# Table of volume per atom and density for crystals of three elements

The table below lists the volume per atom and density of 14 crystals of three elements, as I calculated them with PBE in VASP. The column with the mean atomic mass is taken from the formula, not from the calculations.

```
crystal                     mean atomic mass (u)  volume per atom (Å³)  density (g/cm³)
LiBBr4 (P4/mmm)                               56                 33.19              2.8
KSi3I (P4mm)                                  50                 26.05              3.2
Sr2AlO (P-1)                                  55                 26.09              3.5
ZnBe4Te (I4/mmm)                              38                 16.42              3.9
PrYSe3 (C2/m)                                 93                 37.08              4.2
Al2InN3 (Cmc2_1)                              35                 12.15              4.8
MgCd3Se3 (P3m1)                               85                 27.14              5.2
Be2CdO3 (P6/mmm)                              30                  8.79              5.6
LaY3O6 (P3m1)                                 50                 14.46              5.8
CdNiSe3 (cubic perovskite)                    82                 21.70              6.2
RbPd4N3 (Amm2)                                69                 18.30              6.3
Al4Co3Ru (Im-3m)                              48                 12.14              6.6
SmAl3Pd2 (P6/mmm)                             74                 18.49              6.6
HoAuF4 (I4/mmm)                               73                 16.26              7.5
```

In this table the largest volume per atom belongs to PrYSe3, with 37.08 Å³, and the smallest volume per atom to Be2CdO3, with 8.79 Å³. I find that a higher mean atomic mass usually goes with a larger volume per atom here. One deviation concerns HoAuF4 and KSi3I: with 73 u against 50 u, HoAuF4 has the higher mean atomic mass, yet its volume per atom, 16.26 Å³, is smaller than the 26.05 Å³ of KSi3I.